### Crystals of space group P-43m: shear modulus and minimum optical phonon frequency

The table gives calculated values of the shear modulus and minimum optical phonon frequency for 11 crystals of space group P-43m. The calculations were done in MACE with MACE-MPA-0.

```json
[
  {"crystal": "Zr3Ge4Sn", "shear modulus (GPa)": 4, "min. optical phonon at Γ (cm⁻¹)": 28.9},
  {"crystal": "Nb2Cd3Bi4", "shear modulus (GPa)": 8, "min. optical phonon at Γ (cm⁻¹)": -30.4},
  {"crystal": "MgCu3O4", "shear modulus (GPa)": 16, "min. optical phonon at Γ (cm⁻¹)": 101.8},
  {"crystal": "La4MgP4O", "shear modulus (GPa)": 35, "min. optical phonon at Γ (cm⁻¹)": 49.6},
  {"crystal": "GeSn3Pb4", "shear modulus (GPa)": 8, "min. optical phonon at Γ (cm⁻¹)": 21.7},
  {"crystal": "Al4SbAs3", "shear modulus (GPa)": 30, "min. optical phonon at Γ (cm⁻¹)": 87.0},
  {"crystal": "Cu3BiS4", "shear modulus (GPa)": 12, "min. optical phonon at Γ (cm⁻¹)": 53.5},
  {"crystal": "GdY3Ni4Sb4", "shear modulus (GPa)": 55, "min. optical phonon at Γ (cm⁻¹)": 83.7},
  {"crystal": "Na3LiBr4", "shear modulus (GPa)": 2, "min. optical phonon at Γ (cm⁻¹)": 40.8},
  {"crystal": "V4Ni4Si3Pb", "shear modulus (GPa)": 54, "min. optical phonon at Γ (cm⁻¹)": 96.3},
  {"crystal": "GaIn3Sb4", "shear modulus (GPa)": 19, "min. optical phonon at Γ (cm⁻¹)": 44.0}
]
```

Looking at the shear modulus, the two ends of the range are GdY3Ni4Sb4 with 55 GPa and Na3LiBr4 with 2 GPa. When the crystals are compared, those with a higher minimum optical phonon frequency usually also show a higher shear modulus, though there may be exceptions. MgCu3O4 departs from this tendency: its minimum optical phonon frequency is higher than that of La4MgP4O (101.8 cm⁻¹ against 49.6 cm⁻¹), yet its shear modulus is lower (16 GPa against 35 GPa). Taking only the 3 crystals that contain antimony, the mean shear modulus comes out as 35 GPa, compared with 17 GPa for the remaining ones. Some of the phonon frequencies in the table are listed as negative numbers. These represent imaginary frequencies, and they show that the structure is not stable in the form given here.